Density, shear modulus and c-axis thermal expansion coefficient at 300 K of crystals of space group P3m1 that contain nitrogen

The values in the following table, the density, shear modulus and c-axis thermal expansion coefficient at 300 K of 12 crystals of space group P3m1 that contain nitrogen, were obtained from PBEsol calculations in VASP.

```
crystal,density (g/cm³),shear modulus (GPa),c-axis thermal expansion coefficient at 300 K (×10⁻⁶/K)
Ga2PN,4.934,56.8,3
YScInN3,6.353,106.5,10
Ga2InN3,6.454,79.7,3
Al2InN3,4.835,85.2,3
Al2InP2N,3.669,45.1,2
GaAlN2,4.741,113.0,3
AlB2N3,3.401,190.2,1
InBPN,5.167,76.7,3
ScGaInN3,6.791,106.5,11
In2PN,5.662,30.9,3
ScAl2N3,3.343,60.5,3
In3P2N,5.312,31.0,2
```

Of the crystals in the table, AlB2N3 has the highest shear modulus, at 190.2 GPa, while In2PN has the lowest, at 30.9 GPa. The c-axis thermal expansion coefficient at 300 K does not follow the shear modulus in any clear way here. Averaged over the 5 crystals that contain phosphorus, the shear modulus comes to 48.1 GPa. For the remaining crystals the mean is 105.9 GPa.